For 11 crystals that contain hydrogen, the minimum direct gap, Poisson's ratio and Young's modulus given here were computed at the r2SCAN level using GPAW 26.7.0. The mean atomic mass column follows from the formula of each crystal and is included for reference.

| crystal | minimum direct gap (eV) | Poisson's ratio | mean atomic mass (u) | Young's modulus (GPa) |
|---|---|---|---|---|
| KNaHI (P4mm) | 4.27 | 0.367 | 47.50 | 11 |
| KMgBiH6 (P3m1) | 3.29 | 0.240 | 30.94 | 16 |
| RbTlH2 (P4/mmm) | 1.55 | 0.296 | 72.97 | 26 |
| Li2PdH4 (I4/mmm) | 2.38 | 0.328 | 17.76 | 33 |
| Li2NiH4 (I4/mmm) | 1.15 | 0.297 | 10.94 | 42 |
| GaIn3H12 (R-3m) | 2.33 | 0.185 | 26.64 | 57 |
| Al3GaH12 (R-3m) | 3.72 | 0.151 | 10.17 | 76 |
| LiH (rock salt) | 3.64 | 0.069 | 3.97 | 91 |
| BaGaGeH (P3m1) | 0.51 | 0.187 | 70.17 | 92 |
| SrGaGeH (P3m1) | 0.96 | 0.182 | 57.75 | 102 |
| SrAlGeH (P3m1) | 1.56 | 0.184 | 47.06 | 102 |

A higher Poisson's ratio usually goes with a lower Young's modulus in this table. A case that does not fit is the comparison of SrAlGeH (Poisson's ratio 0.184, Young's modulus 102 GPa) with LiH (Poisson's ratio 0.069, Young's modulus 91 GPa), where the higher Poisson's ratio is accompanied by a higher Young's modulus. Likewise, Li2PdH4 has a higher Poisson's ratio than KMgBiH6 (0.328 and 0.240, respectively), but a higher Young's modulus (33 GPa and 16 GPa). The Poisson's ratios range from 0.069 for LiH to 0.367 for KNaHI. With Poisson's ratios of 0.185 and 0.184, GaIn3H12 and SrAlGeH are nearly alike in this respect, but their Young's moduli, 57 GPa and 102 GPa, are clearly apart. Splitting the table by whether the crystals contain gallium gives mean Poisson's ratios of 0.176 for those 4 and 0.254 for the rest.